Using TPSS in VASP 6.6.1, I worked out the mean nearest-neighbour distance, density and Fermi velocity for 7 crystals of three elements, and these calculated values make up the table below. It should be said that the mean atomic mass is taken from the formula and is not an output of the calculations.

```
crystal,mean atomic mass (u),mean nearest-neighbour distance (Å),density (g/cm³),mean Fermi velocity (×10⁵ m/s)
TiMoN2 (P-3m1),43,2.15,7.224,3.63
InPdSn2 (P-3m1),115,2.77,7.864,7.40
ZrHfB2 (P4/mmm),73,2.43,8.448,6.54
AlGaNi2 (Heusler),54,2.49,7.484,7.24
CaZrSb2 (R-3m),94,3.00,5.529,6.04
CsIrS2 (R-3m),97,2.62,6.149,2.63
ZrInCu2 (Heusler),83,2.76,8.524,6.88
```

Of the crystals in the table, CaZrSb2 has the largest mean nearest-neighbour distance (3.00 Å) and TiMoN2 has the smallest mean nearest-neighbour distance (2.15 Å). Broadly speaking, the mean nearest-neighbour distance and the mean atomic mass rise together, though there are some exceptions. AlGaNi2 goes against this. Its mean nearest-neighbour distance is larger than that of ZrHfB2 (2.49 Å against 2.43 Å), yet its mean atomic mass is lower (54 u against 73 u).